Calculations with PBEsol, run in CP2K 2026.2, provide the density of states near the Fermi level, maximum zone-centre phonon frequency without LO shift and volume per atom of the 15 crystals that contain vanadium listed below.

```
crystal               DOS within 0.2 eV of the Fermi level (states/eV per atom)  max. phonon at Γ, no LO shift (cm⁻¹)  volume per atom (Å³)
V3Mo (Fm-3m)                                                              1.390                                 290.0                  13.5
TiVC2 (P-6m2)                                                             0.348                                 751.1                  11.0
VMoN2 (P-3m1)                                                             0.469                                 642.5                   9.2
TaVC2 (P4/mmm)                                                            0.479                                 700.3                  10.0
V3Pb (Pm-3n)                                                              1.542                                 237.3                  15.5
V3Ge (Pm-3n)                                                              1.479                                 277.6                  13.2
VNiAs (half-Heusler)                                                      0.897                                 255.1                  14.4
V3W (Fm-3m)                                                               1.339                                 289.4                  13.6
VB2 (P6/mmm)                                                              0.391                                 940.4                   7.7
VMoSi (half-Heusler)                                                      1.134                                 290.1                  16.1
VAl (WC type)                                                             0.704                                 369.6                  14.2
V2FeW (Heusler)                                                           0.614                                 276.9                  12.8
VMo3 (Fm-3m)                                                              0.522                                 278.8                  14.8
NbV (Cmmm)                                                                1.492                                 227.8                  15.5
Ti2TaVSi4 (Pmmm)                                                          0.539                                 413.9                  14.2
```

- At the upper end of the range of maximum zone-centre phonon frequencies without LO shift stands VB2 with 940.4 cm⁻¹, and at the lower end NbV with 227.8 cm⁻¹.
- A higher density of states near the Fermi level is usually accompanied by a lower maximum zone-centre phonon frequency without LO shift in this table.
- Not every crystal fits. V3Mo has a higher density of states near the Fermi level than V2FeW (1.390 states/eV per atom against 0.614 states/eV per atom), but a higher maximum zone-centre phonon frequency without LO shift (290.0 cm⁻¹ against 276.9 cm⁻¹).